For 12 crystals of space group Amm2, band gap and effective electron mass were calculated with r2SCAN using VASP. The results are given below.

| crystal | band gap (eV) | electron mass (mₑ) |
|---|---|---|
| GaInAs2 | 0.324 | 0.024 |
| In8As5P3 | 0.396 | 0.030 |
| AlGaIn6Se8 | 0.638 | 0.436 |
| CsK3Ti2Ag4Te8 | 1.070 | 1.021 |
| SnP2H5CI3 | 1.262 | 0.314 |
| K4Na4I3ClO2 | 1.905 | 0.367 |
| ZrSiSn2O6 | 2.388 | 0.344 |
| ScTaSn2O6 | 2.703 | 0.392 |
| TaSn2BiO6 | 2.708 | 0.986 |
| ZrSiGe2O6 | 2.979 | 0.482 |
| ZrHf6SnO16 | 4.646 | 1.088 |
| Na2AlGaF8 | 6.681 | 0.620 |

Crystals with a larger effective electron mass mostly have a larger band gap as well. CsK3Ti2Ag4Te8 and ScTaSn2O6 deviate from this tendency. CsK3Ti2Ag4Te8 has the larger effective electron mass of the two (1.021 mₑ against 0.392 mₑ), yet its band gap is smaller than that of ScTaSn2O6 (1.070 eV against 2.703 eV). The largest value of effective electron mass is found for ZrHf6SnO16, the smallest for GaInAs2. The two values are 1.088 mₑ and 0.024 mₑ.